For 10 crystals of two elements we calculated the Poisson's ratio and transverse speed of sound with HISS in the unnamed plane-wave code, and the table collects the results.

```
crystal               Poisson's ratio  transverse speed of sound (km/s)
Au3N (ReO3 type)               0.3746                               1.6
In2Rh (antifluorite)           0.3662                               1.9
NiGe2 (fluorite)               0.3625                               2.3
Ta5Nb (R-3m)                   0.3507                               2.2
TaNb (R-3m)                    0.3487                               2.4
Al2Co (antifluorite)           0.3258                               3.5
AlAg (WC type)                 0.3083                               2.5
ZnS (wurtzite)                 0.3015                               3.0
ScCu (CsCl type)               0.2705                               3.1
Lu2C (R-3m)                    0.2277                               2.4
```

The transverse speed of sound and the Poisson's ratio mostly pull in opposite directions here. Where the transverse speed of sound is higher, the Poisson's ratio is usually lower. One pair that breaks the pattern is Al2Co and Lu2C. The transverse speed of sound of Al2Co is 3.5 km/s and that of Lu2C is 2.4 km/s, yet the Poisson's ratio of Al2Co, 0.3258, is higher than the 0.2277 of Lu2C. The Poisson's ratio is highest for Au3N (0.3746) and lowest for Lu2C (0.2277).